## Calculated minimum direct gaps for crystals that contain phosphorus

For 7 crystals that contain phosphorus we calculated the minimum direct gaps with vdW-DF2 in SIESTA, and the table collects those values. Before these calculations, the crystal structures had already been relaxed with PBEsol. The mean atomic mass column is just worked out from the formula of each crystal.

| crystal | mean atomic mass (u) | minimum direct gap (eV) |
|---|---|---|
| InP (zinc blende) | 72.9 | 0.7 |
| GaInP2 (I-42d) | 61.6 | 1.2 |
| GaP (zinc blende) | 50.3 | 1.8 |
| GaP (wurtzite) | 50.3 | 1.4 |
| Al2Ga2InP5 (R3m) | 46.3 | 1.2 |
| Al2GaInP4 (R3m) | 45.3 | 1.4 |
| Al2GaBP4 (P3m1) | 32.3 | 1.0 |

The minimum direct gap spans from 0.7 eV for InP up to 1.8 eV for GaP (zinc blende). So here the mean atomic mass doesn't follow the minimum direct gap in any obvious way.

It is worth keeping in mind that some of these crystals exist only on paper. The calculations say nothing about whether each one can actually be made.